Table of crystals that contain hydrogen: density and mean nearest-neighbour distance

Below, the density and mean nearest-neighbour distance of 14 crystals that contain hydrogen are shown. These values were obtained from SevenNet-l3i5 calculations in SevenNet. The mean atomic mass was not calculated here. It is given by the chemical formula alone.

| crystal | structure | density (g/cm³) | mean nearest-neighbour distance (Å) | mean atomic mass (u) |
|---|---|---|---|---|
| MgH2 | rutile | 1.427 | 1.9444 | 8.8 |
| NaHO | R3m | 2.093 | 1.4095 | 13.3 |
| CaH2 | fluorite | 1.749 | 2.3500 | 14.0 |
| TiH2 | fluorite | 3.824 | 1.9160 | 16.6 |
| GaH3NF3 | Aem2 | 3.139 | 1.4723 | 18.0 |
| CaHF | half-Heusler | 2.438 | 2.3688 | 20.0 |
| ZrH2 | fluorite | 5.526 | 2.0877 | 31.1 |
| Y3H5C | P-62m | 4.195 | 2.2468 | 31.5 |
| SrHF | half-Heusler | 3.638 | 2.5174 | 35.9 |
| LaH2F | P6/mmm | 3.969 | 2.3417 | 40.0 |
| KTa2HO6 | R3 | 5.572 | 1.8705 | 49.8 |
| LiAg3Pd2H4 | Amm2 | 8.042 | 1.8771 | 54.7 |
| HfH2 | fluorite | 11.329 | 2.0482 | 60.2 |
| Ta2H | C2/m | 15.555 | 2.0036 | 121.0 |

The density ranges from 1.427 g/cm³ for MgH2 to 15.555 g/cm³ for Ta2H. A tendency is seen between density and mean atomic mass. Where the density is higher, the mean atomic mass is mostly higher too.

One exception is TiH2 compared with CaHF: TiH2 has the higher density of the two (3.824 g/cm³ against 2.438 g/cm³), yet its mean atomic mass is lower (16.6 u against 20.0 u). In CaHF, the atoms are heavier on average than in TiH2. They also take up more room, with 13.643 Å³ per atom against 7.220 Å³. Because density is mean atomic mass divided by volume per atom, this larger volume makes CaHF the less dense of the two. A further exception is given by ZrH2 and SrHF. The density of ZrH2 is higher, 5.526 g/cm³ compared with 3.638 g/cm³. Its mean atomic mass, however, is lower: 31.1 u for ZrH2, 35.9 u for SrHF. Heavier atoms are found in SrHF than in ZrH2. Even so, SrHF is less dense. Density is the mean atomic mass divided by the volume per atom, and the volume per atom of SrHF is 16.374 Å³, against 9.339 Å³ for ZrH2. The larger volume is the reason. A steady rise in density is seen down the group: TiH2 3.824 g/cm³, ZrH2 5.526 g/cm³, HfH2 11.329 g/cm³. Only one element is changed.

Whether each of these crystals can actually be made is not shown by such calculations. Some are known only on paper.